Here are 10 crystals that contain germanium. For each I give the effective hole mass, band gap and volume per atom as I calculated them at the PBE level with VASP.

| crystal | structure | hole mass (mₑ) | band gap (eV) | volume per atom (Å³) |
|---|---|---|---|---|
| Si2Ge3 | R3m | 0.1 | 0.4 | 22.3 |
| Ge3Sn3P6N2 | P-6 | 0.3 | 0.5 | 23.4 |
| SiGe | C2/c | 0.1 | 0.6 | 21.9 |
| Cs2Ge2I3Cl3 | P-4m2 | 0.1 | 0.8 | 37.6 |
| Ti3Pt3SiGe2 | C222_1 | 0.7 | 0.9 | 17.6 |
| HfGeSn2O8 | P2/m | 1.7 | 1.2 | 11.9 |
| Zr2Pt2SiGe | R3m | 0.4 | 1.3 | 19.5 |
| HfGe3O8 | Immm | 1.6 | 1.4 | 10.6 |
| SiGeO4 | P-3m1 | 2.0 | 3.7 | 19.2 |
| Zr2SiGeO8 | I-4m2 | 2.8 | 4.6 | 11.7 |

Where the effective hole mass is larger, the band gap is mostly larger as well. One case that goes against this is Ge3Sn3P6N2 and Cs2Ge2I3Cl3: Ge3Sn3P6N2 has the larger effective hole mass of the two (0.3 mₑ against 0.1 mₑ), yet its band gap of 0.5 eV is smaller than the 0.8 eV of Cs2Ge2I3Cl3.